The following table covers 11 crystals of three elements. It shows their calculated formation energy, Young's modulus and elastic constant C11, obtained with PBEsol in Quantum ESPRESSO.

\begin{tabular}{lrrrr}
\hline
crystal & structure & formation energy (eV/atom) & Young's modulus (GPa) & C11 (GPa) \\
\hline
Nb6C5N & P-31m & -0.6859 & 375 & 570.08 \\
TiMoN2 & P4/mmm & -1.1305 & 361 & 493.54 \\
AlInO3 & cubic perovskite & -1.9195 & 233 & 300.09 \\
ScAl5N6 & P-4m2 & -1.4765 & 221 & 365.14 \\
TiNb2Ru3 & P4/mmm & -0.3733 & 209 & 360.19 \\
YGaN2 & R-3m & -0.9393 & 130 & 321.74 \\
Si2GeSn & P-4m2 & 0.1122 & 112 & 136.41 \\
Al4As3P & P-4m2 & -0.4682 & 105 & 139.04 \\
AlIn4P5 & I-4m2 & -0.2728 & 89 & 124.83 \\
HfInAu2 & Heusler & -0.4439 & 86 & 161.72 \\
BaWO4 & I4\_1/a & -2.6772 & 67 & 98.69 \\
\hline
\end{tabular}

Put the formation energy column next to the Young's modulus column and no pattern appears. In this set there is no clear link between them.